Iodine-doped crystals: substitution energy and change in volume per atom

The table lists the substitution energy and change in volume per atom of 9 iodine-doped crystals. All values were calculated with PBEsol in Quantum ESPRESSO.

```
crystal      crystal structure                                                              defect  substitution energy (eV)  change in volume (%)
Zn2Cd4Se3S3               P3m1                                           I-doped, cell of 36 atoms                      1.27                  3.27
LiH2BrO                   Cmcm                                           I-doped, cell of 40 atoms                      0.66                  2.67
PdTeSe                    P3m1                                           I-doped, cell of 27 atoms                      0.38                  2.55
Hf2S                  P6_3/mmc                                           I-doped, cell of 24 atoms                      3.57                  2.46
Cd3Te2Se                  P3m1                                           I-doped, cell of 36 atoms                      0.57                  2.41
CdHgSeS                   P3m1                                           I-doped, cell of 36 atoms                      0.17                  2.19
RbBr                 rock salt                                           I-doped, cell of 32 atoms                      0.51                  1.40
RhTe2                     Pa-3                                           I-doped, cell of 24 atoms                      0.43                  0.60
YSe                     I4/mmm  I-doped, −2.4% biaxial strain in the (001) plane, cell of 32 atoms                      2.67                  0.51
```

The change in volume per atom ranges from 0.51 % for I-doped YSe to 3.27 % for I-doped Zn2Cd4Se3S3. In this table the substitution energy and the change in volume per atom show no clear relation. 3 crystals in the table contain sulfur. Their mean change in volume per atom is 2.64 %. The mean for the others is 1.69 %. We consider neutral defects only. The defect energies refer to exchange of atoms with the pure elements.